Table of formation energy, mean nearest-neighbour distance and density for crystals that contain zirconium

Values of formation energy, mean nearest-neighbour distance and density are given for 8 crystals that contain zirconium. They were obtained from PBEsol calculations run in CP2K. Mean atomic mass: computed from the formula, independent of the calculations.

| crystal | structure | formation energy (eV/atom) | mean nearest-neighbour distance (Å) | density (g/cm³) | mean atomic mass (u) |
|---|---|---|---|---|---|
| Zr10Sn7 | P-31m | -0.5614 | 2.9083 | 7.5 | 102.54 |
| ZrTa3Si2 | Pmc2_1 | -0.6383 | 2.6097 | 11.5 | 115.04 |
| Zr3TiS8 | Amm2 | -1.3704 | 2.4976 | 4.1 | 48.17 |
| ZrCo6Si3Ge3 | P-6m2 | -0.4701 | 2.3843 | 7.7 | 57.46 |
| Sr2ZrHfO6 | R3m | -3.4198 | 2.1761 | 6.4 | 54.09 |
| ZrHf2Pb3O9 | Amm2 | -2.6526 | 2.1156 | 9.4 | 80.92 |
| ZrNb3O8 | Cm | -2.7125 | 1.9582 | 5.0 | 41.49 |
| Zr2SiGeO8 | C2 | -2.6520 | 1.7374 | 2.3 | 34.26 |

Extremes of mean nearest-neighbour distance: maximum 2.9083 Å (Zr10Sn7), minimum 1.7374 Å (Zr2SiGeO8). The table shows a broad positive relation between mean nearest-neighbour distance and mean atomic mass: a larger mean nearest-neighbour distance usually accompanies a higher mean atomic mass. A deviation: Zr3TiS8 has mean nearest-neighbour distance 2.4976 Å and mean atomic mass 48.17 u, while ZrHf2Pb3O9 has mean nearest-neighbour distance 2.1156 Å and mean atomic mass 80.92 u. Although the mean nearest-neighbour distance of Zr3TiS8 is larger, its mean atomic mass is lower.